### The elastic constant C33, elastic constant C13 and transverse speed of sound of crystals of space group I-42d

This table gives calculated values of the elastic constant C33, elastic constant C13 and transverse speed of sound for 6 crystals of space group I-42d, with every calculation done in VASP at the BEEF-vdW level.

```
crystal  C33 (GPa)  C13 (GPa)  transverse speed of sound (km/s)
SiO2            91      20.46                               3.8
AlCuTe2         67      37.38                               2.1
InAgS2          57      41.81                               1.7
TlAgS2          50      37.09                               1.4
AlAgTe2         50      33.19                               1.7
SnO2            15      12.70                               1.2
```

The elastic constant C33 and the transverse speed of sound appear to be linked, since a higher elastic constant C33 generally comes with a higher transverse speed of sound in this set. The two ends of the range of transverse speed of sound are SiO2, with the highest transverse speed of sound of 3.8 km/s, and SnO2, with the lowest transverse speed of sound of 1.2 km/s.